Density, volume per atom and refractive index of crystals of three elements

Listed: density, volume per atom and refractive index of 7 crystals of three elements, computed with PBEsol in Quantum ESPRESSO. The mean atomic mass column is fixed by composition and is not a result of the calculations.

```
crystal  structure  density (g/cm³)  volume per atom (Å³)  long-wavelength refractive index  mean atomic mass (u)
K2PdC2       P-3m1              3.0                 23.23                             2.376                    42
MgZnS2        P3m1              3.1                 20.82                             2.252                    38
SiGe3C4      P-43m              5.3                 11.47                             2.789                    37
MgZnO2        P3m1              4.3                 11.83                             1.953                    30
CsNa3F4      Pm-3m              3.2                 17.99                             1.447                    35
MgTiO3         R-3              3.9                 10.22                             2.180                    24
SrZnF4      P4/mmm              4.9                 13.00                             1.610                    38
```

A higher density mostly goes with a smaller volume per atom here. The trend is not followed by SrZnF4 and MgTiO3. The density of SrZnF4 is higher (4.9 g/cm³, against 3.9 g/cm³ for MgTiO3), while the volume per atom of SrZnF4, at 13.00 Å³, is larger than the 10.22 Å³ of MgTiO3.

Mean atomic mass: 38 u for SrZnF4, 24 u for MgTiO3. This accounts for the greater density of SrZnF4, even though its volume per atom is larger, because density is mean atomic mass divided by volume per atom. SiGe3C4 has the highest density in the table, at 5.3 g/cm³. K2PdC2 has the lowest, at 3.0 g/cm³.